Table of lattice parameter a and density for crystals of the CdI2 type

Calculations with PET-MAD-S 1.6 in UPET gave the lattice parameter a and density listed here for 11 crystals of the CdI2 type. The column of mean atomic mass is derived from the formula alone and involves no calculation.

```
crystal	a (Å)	density (g/cm³)	mean atomic mass (u)
Nb2C	3.1290	7.7	65.9
Al2Ga	2.8668	4.2	41.2
RhTe2	3.9348	8.0	119.4
In2Cu	3.3566	8.0	97.7
Ta2C	3.1177	15.0	124.6
V2C	2.8655	5.9	38.0
CoSi2	2.7674	5.4	38.4
Cu2Ru	2.5903	10.2	76.1
NbW2	4.5543	15.3	153.5
Ag2O	3.1455	9.1	77.2
Nb2N	3.0827	8.1	66.6
```

The largest lattice parameter a in the table belongs to NbW2, at 4.5543 Å, and the smallest to Cu2Ru, at 2.5903 Å. The lattice parameter a and the mean atomic mass tend to rise together: a larger lattice parameter a usually goes with a higher mean atomic mass.

The tendency does not hold for Al2Ga and Cu2Ru. Although the lattice parameter a of Al2Ga, 2.8668 Å, is larger than that of Cu2Ru, 2.5903 Å, its mean atomic mass of 41.2 u is lower than the 76.1 u of Cu2Ru. In2Cu compared with Ta2C gives a second exception. Its lattice parameter a is larger (3.3566 Å against 3.1177 Å), and its mean atomic mass is nevertheless lower (97.7 u against 124.6 u). The 3 crystals that contain niobium have a mean lattice parameter a of 3.5887 Å, the others one of 3.0806 Å.